Films that contain aluminium: ionisation energy and minimum direct gap

This entry collects the ionisation energy and minimum direct gap of 11 films that contain aluminium. All values come from PBEsol calculations run in GPAW.

| crystal | crystal structure | film | ionisation energy (eV) | minimum direct gap (eV) |
|---|---|---|---|---|
| AlIn5N6(10-10) | P31m | 5.2 Å | 5.081 | 0.33 |
| AlIn2Sb2As(11-20) | P3m1 | 6.6 Å | 4.873 | 0.45 |
| AlIn2N3(010) | Imm2 | 20.3 Å | 5.191 | 0.63 |
| AlGaAg2As2I2(100) | C2 | 9.2 Å | 4.873 | 0.84 |
| Al2InSbAs2(010) | Imm2 | 4.2 Å | 4.762 | 0.97 |
| Al3Sb2P(100) | Imm2 | 8.4 Å | 5.179 | 1.08 |
| AlGaInSb3(11-20) | P3m1 | 8.9 Å | 4.713 | 1.08 |
| GaAlAs2(11-20) | P3m1 | 12.0 Å | 5.232 | 1.37 |
| AlInP2(110) | Pmc2_1 | 10.4 Å | 5.401 | 1.54 |
| AlCuTe2(11-20) | R-3m | 4.0 Å | 5.241 | 1.85 |
| Al2O3(0001) | R-3c | 6.5 Å | 7.020 | 5.11 |

On the whole, the ionisation energy follows the minimum direct gap. Where the minimum direct gap is larger, the ionisation energy is usually higher too. Not every pair follows it, however. For AlGaInSb3(11-20) the minimum direct gap is 1.08 eV and for AlIn5N6(10-10) it is 0.33 eV, so AlGaInSb3(11-20) has the larger minimum direct gap, but its ionisation energy of 4.713 eV is lower than the 5.081 eV found for AlIn5N6(10-10). At 7.020 eV, the ionisation energy of Al2O3(0001) is the highest listed, whereas that of AlGaInSb3(11-20), at 4.713 eV, is the lowest.